## Crystals that contain magnesium: calculated formation energy and bulk modulus

This table gives the formation energy and bulk modulus of 8 crystals that contain magnesium, as obtained from PBE calculations carried out in SIESTA. No calculation is needed for the mean atomic mass, which follows from the formula.

| crystal | formation energy (eV/atom) | bulk modulus (GPa) | mean atomic mass (u) |
|---|---|---|---|
| Li2LuMg (Heusler) | 0.10 | 35.67 | 53.29 |
| Li5Mg3 (Cmmm) | −0.05 | 22.32 | 13.45 |
| MgCuSn (half-Heusler) | −0.14 | 68.26 | 68.85 |
| SrMg2Bi2 (P-3m1) | −0.62 | 35.36 | 110.84 |
| MgHgS2 (P4/mmm) | −0.79 | 71.50 | 72.25 |
| Mg3Te2Se (P6_3mc) | −0.99 | 35.95 | 67.85 |
| Mg3ZnO4 (Cmmm) | −2.41 | 155.72 | 25.29 |
| Mg3ZnO4 (R-3m) | −2.44 | 156.44 | 25.29 |

In most cases, a higher bulk modulus goes together with a lower formation energy. Li2LuMg is an exception to this trend: its bulk modulus is higher than that of Li5Mg3 (35.67 GPa against 22.32 GPa), yet its formation energy is higher (0.10 eV/atom against −0.05 eV/atom). The bulk modulus is highest for Mg3ZnO4 (R-3m) (156.44 GPa) and lowest for Li5Mg3 (22.32 GPa).